We ran r2SCAN+SOC calculations in the unnamed code on 12 crystals that contain nitrogen and collected their densities of states near the Fermi level in the table below. Keep in mind that the geometries were taken from a PBEsol relaxation done beforehand. Unlike the other columns, the mean atomic mass is simply worked out from the formula.

```
crystal     structure  DOS within 0.2 eV of the Fermi level (states/eV per atom)  mean atomic mass (u)
NbVN2          Cmc2_1                                                       0.11                  43.0
HfTi3N4         Pm-3m                                                       0.42                  47.3
HfV3N4          Pm-3m                                                       0.79                  48.4
Ga3Sb2N5          R3m                                                       0.16                  52.3
HfTi2NbN4        C2/m                                                       0.37                  52.9
HfNb3N4         Pm-3m                                                       0.44                  64.2
TiTa2Nb2N5       C2/m                                                       0.34                  66.6
HfIn3N4         Pm-3m                                                       0.26                  72.4
TaNbN2          P-6m2                                                       0.17                  75.5
HfTiN            Cmmm                                                       0.43                  80.1
TaNbN            P3m1                                                       0.37                  96.0
Ta2CN            Imm2                                                       0.50                  97.0
```

The highest density of states near the Fermi level belongs to HfV3N4, with 0.79 states/eV per atom, and the lowest density of states near the Fermi level to NbVN2, with 0.11 states/eV per atom. Knowing the mean atomic mass of a crystal here does not tell you much about its density of states near the Fermi level. The mean density of states near the Fermi level is 0.45 states/eV per atom among the 6 crystals that contain hafnium and 0.28 states/eV per atom among the rest.